Computed values for crystals of space group F-43m that contain selenium: band gap, maximum atomic spin moment and density

The table lists the band gap, maximum atomic spin moment and density of 11 crystals of space group F-43m that contain selenium. The values were calculated with PBEsol in VASP.

\begin{tabular}{lrrr}
\hline
crystal & band gap (eV) & max. spin moment of an atom (μB) & density (g/cm³) \\
\hline
InMo4Se8 & 0.00 & 0.2 & 6.949 \\
MgCr4CdSe8 & 0.43 & 3.0 & 5.371 \\
CaMn4ZnSe8 & 0.00 & 3.7 & 5.060 \\
GaMo4Se8 & 0.00 & 0.2 & 6.949 \\
MnAl4HgSe8 & 0.61 & 4.2 & 5.338 \\
V4GaSe8 & 0.00 & 1.2 & 5.916 \\
Sc4MnZnSe8 & 0.00 & 4.1 & 4.725 \\
VAl4HgSe8 & 0.00 & 2.4 & 5.320 \\
Al4FeHgSe8 & 0.00 & 3.2 & 5.430 \\
MgSc4MnSe8 & 0.52 & 4.2 & 4.402 \\
AlMo4Se8 & 0.00 & 0.2 & 6.672 \\
\hline
\end{tabular}

The table shows a tendency. The larger the maximum atomic spin moment, the lower the density, in most cases. MnAl4HgSe8 goes against this tendency when set beside CaMn4ZnSe8. Its maximum atomic spin moment is larger (4.2 μB against 3.7 μB). Its density is higher (5.338 g/cm³ against 5.060 g/cm³). Averaged over the 3 crystals that contain molybdenum, the density is 6.857 g/cm³. Averaged over the others, it is 5.195 g/cm³.

With PBEsol, calculated band gaps usually fall below measured values. Calculations of this kind do not show whether all of these crystals can be made. Some of them exist only on paper.